Comparison of energy above the bulk and density of states near the Fermi level across sheets that contain selenium

For 13 sheets that contain selenium, the energy above the bulk and density of states near the Fermi level were calculated with r2SCAN+D3(BJ), using GPAW 26.7.0, and the results are collected in the following table.

| crystal | form | energy above the bulk (J/m²) | DOS within 0.2 eV of the Fermi level (states/eV per atom) |
|---|---|---|---|
| NbSe2 | 3 layers | 0.485 | 0.90 |
| VSe2 | 5 layers | 0.481 | 0.78 |
| TaSeS | 4 layers | 0.457 | 0.76 |
| TiSe2 | 2 layers | 0.437 | 0.23 |
| HfWSe4 | 2 layers | 0.431 | 0.46 |
| TiPtTe2Se2 | single layer | 0.426 | 0.26 |
| Ta2PdSe6 | single layer | 0.422 | 0.13 |
| HfTaSe2S2 | 2 layers | 0.413 | 0.36 |
| GeTeSe | 3 layers | 0.356 | 0.51 |
| TiSnSe2S2 | 2 layers | 0.340 | 0.19 |
| CdSnTeSe | 3 layers | 0.328 | 0.13 |
| ZrSnSe4 | single layer | 0.316 | 0.14 |
| HfSnTe2Se2 | single layer | 0.287 | 0.16 |

Crystals with a higher density of states near the Fermi level are generally found to have a higher energy above the bulk as well, although the trend is not followed in every case. An exception to this is found in GeTeSe and TiSe2. The density of states near the Fermi level of GeTeSe is higher (0.51 states/eV per atom against 0.23 states/eV per atom), yet its energy above the bulk is lower, at 0.356 J/m² compared with 0.437 J/m². The 4 crystals that contain tin have a mean energy above the bulk of 0.318 J/m², whereas the mean for the others is 0.434 J/m². The energy above the bulk ranges from 0.287 J/m² for HfSnTe2Se2 to 0.485 J/m² for NbSe2.